The table lists the volume per atom and density of 11 crystals of two elements. The values were calculated with PBE in the unnamed plane-wave code. The mean atomic mass is not a calculated result. It follows from the chemical formula.

| crystal | mean atomic mass (u) | volume per atom (Å³) | density (g/cm³) |
|---|---|---|---|
| Cu2Ru (P6/mmm) | 76.05 | 12.8 | 9.87 |
| HfF5 (Cmmm) | 45.58 | 19.7 | 3.85 |
| PbO (Pca2_1) | 111.60 | 23.5 | 7.89 |
| GaN (P4/nmm) | 41.87 | 13.5 | 5.15 |
| BaHf (WC type) | 157.91 | 31.3 | 8.38 |
| NaH3 (C2/c) | 6.50 | 15.5 | 0.70 |
| Ir3Sn (P6_3/mmc) | 173.84 | 15.9 | 18.18 |
| InP (rock salt) | 72.90 | 21.3 | 5.69 |
| HF (P4/mmm) | 10.00 | 9.6 | 1.73 |
| SbO5 (P6/mmm) | 33.63 | 12.5 | 4.46 |
| Tl3As2 (R-3c) | 152.60 | 31.3 | 8.09 |

The table shows a tendency. The larger the volume per atom, the higher the mean atomic mass, in most cases. PbO goes against this tendency when set beside Ir3Sn. Its volume per atom is larger (23.5 Å³ against 15.9 Å³). Its mean atomic mass is lower (111.60 u against 173.84 u). Volumes calculated with PBE are usually slightly larger than measured, so the densities come out slightly too low.